For 11 crystals of space group P-6m2 that contain fluorine, the density and volume per atom were calculated with PBE using VASP, and the results are collected in the following table. Unlike the other columns, the mean atomic mass is not calculated but follows directly from the formula. It is usual for PBE to give volumes slightly above measured values, so that densities come out slightly too low.

```
crystal  density (g/cm³)  mean atomic mass (u)  volume per atom (Å³)
MgCdF4               4.2                  35.5                  13.9
HfBF                 7.8                  69.4                  14.8
NbAl2F3              3.6                  34.0                  15.5
SiF2                 2.3                  22.0                  16.2
Hf3Si2F              9.8                 101.8                  17.2
HfNb3F               8.2                  95.2                  19.4
Hf5F                12.7                 151.9                  19.9
HfHgF               10.9                 132.7                  20.3
DyBe2F2              3.1                  43.7                  23.3
LaScF                4.7                  67.6                  23.7
ScAl3F               1.6                  29.0                  29.7
```

No clear relation between volume per atom and mean atomic mass appears in this table. At one end of the range lies ScAl3F, with a volume per atom of 29.7 Å³. At the other lies MgCdF4, with 13.9 Å³.